Calculated Fermi velocity and maximum atomic spin moment of crystals of the Cu3Au type

Here we look at 20 crystals of the Cu3Au type. Their Fermi velocity and maximum atomic spin moment, given in the table, come from calculations with WC carried out in FLEUR MaX-R8.1. We start from structures that had already been relaxed with PBEsol.

| crystal | mean Fermi velocity (×10⁵ m/s) | max. spin moment of an atom (μB) |
|---|---|---|
| GdPt3 | 4.18 | 6.935 |
| GdRu3 | 4.04 | 6.852 |
| MnPd3 | 3.31 | 3.732 |
| MnPt3 | 4.09 | 3.596 |
| MnNi3 | 2.36 | 2.961 |
| Fe3Pd | 3.15 | 2.680 |
| Fe3Pt | 3.12 | 2.529 |
| MnZn3 | 4.67 | 2.461 |
| GaFe3 | 2.61 | 2.326 |
| Fe3Sn | 2.41 | 2.219 |
| Fe3Ge | 2.32 | 2.127 |
| Fe3Si | 2.11 | 2.025 |
| Co3Pd | 3.24 | 1.789 |
| Mn3Ge | 1.84 | 1.659 |
| PrPt3 | 1.15 | 1.592 |
| Ni3Pd | 2.64 | 0.729 |
| Ni3Pt | 2.57 | 0.690 |
| Ce3In | 1.25 | 0.547 |
| Ni3Au | 2.23 | 0.544 |
| GaNi3 | 2.40 | 0.278 |

Of all the crystals in the table, GdPt3 has the largest maximum atomic spin moment, 6.935 μB, and GaNi3 the smallest, 0.278 μB. There is a general tendency for the Fermi velocity to be higher in crystals whose maximum atomic spin moment is larger, even if not every pair follows it. MnNi3 and Co3Pd go against this tendency. MnNi3 has the larger maximum atomic spin moment (2.961 μB against 1.789 μB), yet its Fermi velocity is lower: 2.36 ×10⁵ m/s against 3.24 ×10⁵ m/s.